## Minimum direct gaps of crystals that contain lanthanum, calculated values

For 10 crystals that contain lanthanum, the minimum direct gaps given below were calculated at the HSE06@PBE level using GPAW 26.7.0. The structures used here are those obtained from an earlier relaxation with PBEsol. The mean atomic mass is not a calculated result but follows directly from the chemical formula.

| crystal | structure | minimum direct gap (eV) | mean atomic mass (u) |
|---|---|---|---|
| Ba2LaAg5Te6 | C2/m | 1.883 | 122.8 |
| La2ZrPbO6 | P2_1/c | 1.947 | 67.2 |
| LaInTeS | R3m | 2.127 | 103.3 |
| K2LaYTe4 | C2/m | 2.198 | 102.1 |
| LaNbPb2O6 | Amm2 | 4.201 | 74.2 |
| LaNbSi2O8 | I-4m2 | 4.479 | 34.7 |
| LaZn2SbO6 | R-3 | 4.653 | 48.7 |
| La3YAl4O12 | Im-3m | 5.168 | 40.3 |
| NaLaZr2O6 | Pmm2 | 5.672 | 44.0 |
| NaLa2TaO6 | P2_1/c | 6.295 | 57.8 |

In general, the mean atomic mass is lower where the minimum direct gap is larger, although the trend is not strict. The tendency does not hold for NaLa2TaO6 compared with LaNbSi2O8. Although the minimum direct gap of NaLa2TaO6 is larger, 6.295 eV as opposed to 4.479 eV, its mean atomic mass of 57.8 u is higher than the 34.7 u of LaNbSi2O8. K2LaYTe4 and La2ZrPbO6 also do not follow the trend. The minimum direct gap is larger for K2LaYTe4 (2.198 eV) than for La2ZrPbO6 (1.947 eV), while the mean atomic mass of K2LaYTe4 (102.1 u) is higher than that of La2ZrPbO6 (67.2 u). Separating the table into the 3 crystals that contain tellurium and the rest gives mean values of minimum direct gap of 2.069 eV and 4.631 eV, respectively.